Values of formation energy, maximum zone-centre phonon frequency without LO shift and minimum optical phonon frequency for 11 crystals that contain indium. They were calculated in MACE 0.3.16 with MACE-MPA-0.

| crystal | formation energy (eV/atom) | max. phonon at Γ, no LO shift (cm⁻¹) | min. optical phonon at Γ (cm⁻¹) |
|---|---|---|---|
| ScAl2InN4 (I-4) | -1.082 | 659 | 172.6 |
| GaInN2 (R3m) | -0.169 | 636 | 92.1 |
| Ti4AlInC2 (P-6m2) | -0.726 | 546 | 74.6 |
| ScInCu2O4 (P2/m) | -1.867 | 620 | 69.0 |
| InCuAu (P3m1) | 0.012 | 157 | 48.7 |
| In3Sb2As (Imm2) | -0.149 | 198 | 45.9 |
| InNi2Ag (P-6m2) | 0.084 | 246 | 41.9 |
| In3SbAsP (Pm) | -0.167 | 290 | 34.3 |
| Na2InSn (P6_3/mmc) | -0.143 | 157 | -39.6 |
| LiInO2 (P6_3/mmc) | -1.751 | 835 | -147.1 |
| In4SiO8 (C2/m) | -1.825 | 847 | -286.4 |

The formation energy of InNi2Ag is 0.084 eV/atom, the highest here. The formation energy of ScInCu2O4 is -1.867 eV/atom, the lowest here. A higher maximum zone-centre phonon frequency without LO shift mostly goes with a lower formation energy in this table. ScAl2InN4 goes against this: its maximum zone-centre phonon frequency without LO shift is higher than that of ScInCu2O4 (659 cm⁻¹ against 620 cm⁻¹), yet its formation energy is higher (-1.082 eV/atom against -1.867 eV/atom). Mean formation energy: -1.814 eV/atom for the 3 crystals that contain oxygen, -0.292 eV/atom for the rest.

A negative value in this table stands for an imaginary phonon frequency. It means the structure is not stable in this form.